### Crystals of space group C2/m that contain oxygen: mean nearest-neighbour distance and density

For 10 crystals of space group C2/m that contain oxygen, the mean nearest-neighbour distance and density were calculated with PET-MAD-S 1.6 using UPET. The results are collected in the following table. The mean atomic mass listed in the table is not a calculated result. It follows directly from the chemical formula.

| crystal | mean atomic mass (u) | mean nearest-neighbour distance (Å) | density (g/cm³) |
|---|---|---|---|
| TiO2 | 26.6 | 1.850 | 3.72 |
| WSn2O5 | 62.7 | 1.946 | 6.24 |
| HfMoO5 | 50.6 | 1.869 | 5.88 |
| TaNO | 70.3 | 1.944 | 8.70 |
| WPb2O5 | 84.8 | 1.980 | 8.00 |
| BaAuO2 | 91.6 | 2.194 | 8.38 |
| WGe2O5 | 51.1 | 1.864 | 5.60 |
| Al2O3 | 20.4 | 1.787 | 3.62 |
| Ca2As2O7 | 31.1 | 1.794 | 3.59 |
| TaAlO4 | 45.3 | 1.863 | 6.41 |

Crystals with a higher mean atomic mass tend to have a higher density as well. Comparing WGe2O5 with TaAlO4 gives a counterexample. The mean atomic mass is higher for WGe2O5 (51.1 u against 45.3 u), while the density is lower (5.60 g/cm³ against 6.41 g/cm³).

WGe2O5 has heavier atoms than TaAlO4, yet it is less dense. The reason is the volume per atom, 15.157 Å³ for WGe2O5 and 11.748 Å³ for TaAlO4, which outweighs the difference in mass. TaNO shows the highest density, 8.70 g/cm³, whereas Ca2As2O7 shows the lowest, 3.59 g/cm³. In the series WGe2O5 5.60 g/cm³, WSn2O5 6.24 g/cm³, WPb2O5 8.00 g/cm³, only one element changes, moving down its group, and the density rises at each step.